Crystals that contain oxygen: band gap and formation energy

For 9 crystals that contain oxygen I have computed the band gap and formation energy with r2SCAN+rVV10, using the unnamed plane-wave code. The results are collected in the table below.

```json
[
  {"crystal": "Hf4C3O", "structure": "Cmmm", "band gap (eV)": 0.0, "formation energy (eV/atom)": -1.616},
  {"crystal": "SrPtS2O", "structure": "Cmcm", "band gap (eV)": 0.4, "formation energy (eV/atom)": -1.230},
  {"crystal": "Ti3Pb2O8", "structure": "C2/m", "band gap (eV)": 1.9, "formation energy (eV/atom)": -2.750},
  {"crystal": "NbVO5", "structure": "Cm", "band gap (eV)": 2.1, "formation energy (eV/atom)": -2.678},
  {"crystal": "Ba2CaTi3O9", "structure": "P-3m1", "band gap (eV)": 2.2, "formation energy (eV/atom)": -3.468},
  {"crystal": "Ba2ZrTiO6", "structure": "Fm-3m", "band gap (eV)": 2.8, "formation energy (eV/atom)": -3.584},
  {"crystal": "SrO", "structure": "rock salt", "band gap (eV)": 3.7, "formation energy (eV/atom)": -3.047},
  {"crystal": "CaGeO3", "structure": "R-3", "band gap (eV)": 4.7, "formation energy (eV/atom)": -2.520},
  {"crystal": "ZrHf3O8", "structure": "P-1", "band gap (eV)": 5.0, "formation energy (eV/atom)": -3.814}
]
```

Looking down the table, I see that the crystals with a higher formation energy mostly show a smaller band gap. A counterexample: CaGeO3 (formation energy -2.520 eV/atom, band gap 4.7 eV) and Ba2CaTi3O9 (formation energy -3.468 eV/atom, band gap 2.2 eV). The formation energy of CaGeO3 is higher, yet its band gap is larger. No crystal in the table exceeds ZrHf3O8 in band gap (5.0 eV), and none falls below Hf4C3O (0.0 eV).